Listed are 10 crystals of two elements with their Fermi velocity, degree of spin polarisation near the Fermi level and net spin moment per atom, as calculated in VASP with rSCAN. Before these calculations, the structures had been relaxed with PBEsol.

```
crystal           mean Fermi velocity (×10⁵ m/s)  degree of spin polarisation (%)  net moment per atom (μB)
Ti3Co (P4/mmm)                               2.8                                4                      0.18
CoNi3 (P4/mmm)                               3.1                               70                      0.97
TaCo (WC type)                               3.2                               28                      0.64
Mn3Sn (I4/mmm)                               3.4                               57                      0.28
CoPt (Pmma)                                  3.6                               65                      1.25
GdGa (Cmcm)                                  3.7                                9                      3.79
GdZn (CsCl type)                             4.5                               20                      3.83
CoRh (WC type)                               4.6                               49                      1.36
MnSe (NiAs type)                             4.7                               30                      2.22
CrAs (NiAs type)                             4.9                               42                      1.36
```

In this set, net spin moment per atom and degree of spin polarisation near the Fermi level appeared unrelated. The highest degree of spin polarisation near the Fermi level was found for CoNi3, at 70 %. The lowest degree of spin polarisation near the Fermi level was that of Ti3Co, at 4 %.